What follows is a table of 9 sulfur-doped crystals with their density of states near the Fermi level and maximum atomic spin moment. None of the values is measured. All were calculated at the PBEsol level using the unnamed plane-wave code.

| crystal | crystal structure | defect | DOS within 0.4 eV of the Fermi level (states/eV per atom) | max. spin moment of an atom (μB) |
|---|---|---|---|---|
| MnNiP | P-62m | S-doped, cell of 27 atoms | 0.68 | 2.1 |
| MnTe | Cmcm | S-doped, cell of 32 atoms | 0.66 | 3.7 |
| AlRuO4 | P2_1/c | S-doped, cell of 36 atoms | 0.57 | 0.5 |
| VO2 | P4_2/mnm | S-doped, cell of 24 atoms | 0.54 | 0.9 |
| La3Ni2O6 | I4/mmm | S-doped, cell of 33 atoms | 0.53 | 0.3 |
| LaFeO3 | Pnma | S-doped, cell of 40 atoms | 0.53 | 3.1 |
| MnB2 | P6/mmm | S-doped, cell of 24 atoms | 0.43 | 2.0 |
| Cr5P4I4 | P3m1 | S-doped, cell of 26 atoms | 0.38 | 2.4 |
| BaFeO3 | P6_3/mmc | S-doped, cell of 30 atoms | 0.28 | 3.4 |

In this set, the maximum atomic spin moment does not follow the density of states near the Fermi level in any recognisable way.